We calculated the minimum direct gaps of 8 crystals of space group P4_2/mnm that contain oxygen with HSEsol, using VASP. The results are summarized in the table. All geometries had been relaxed with PBEsol prior to the calculations reported here. Mean atomic masses are derived from the formulas and are not outputs of the calculations.

| crystal | minimum direct gap (eV) | mean atomic mass (u) |
|---|---|---|
| SnO2 | 2.7 | 50.24 |
| MgSb2O6 | 2.9 | 40.42 |
| GeO2 | 3.5 | 34.88 |
| MgAs2O6 | 2.4 | 30.02 |
| TiO2 | 3.3 | 26.62 |
| MgP2O6 | 4.6 | 20.25 |
| SiO2 | 7.4 | 20.03 |
| BeO | 9.0 | 12.51 |

In most cases, a crystal whose mean atomic mass is higher has a smaller minimum direct gap. The trend does not hold for MgSb2O6 and MgAs2O6. Although MgSb2O6 has a higher mean atomic mass (40.42 u versus 30.02 u), its minimum direct gap is larger, at 2.9 eV compared with 2.4 eV.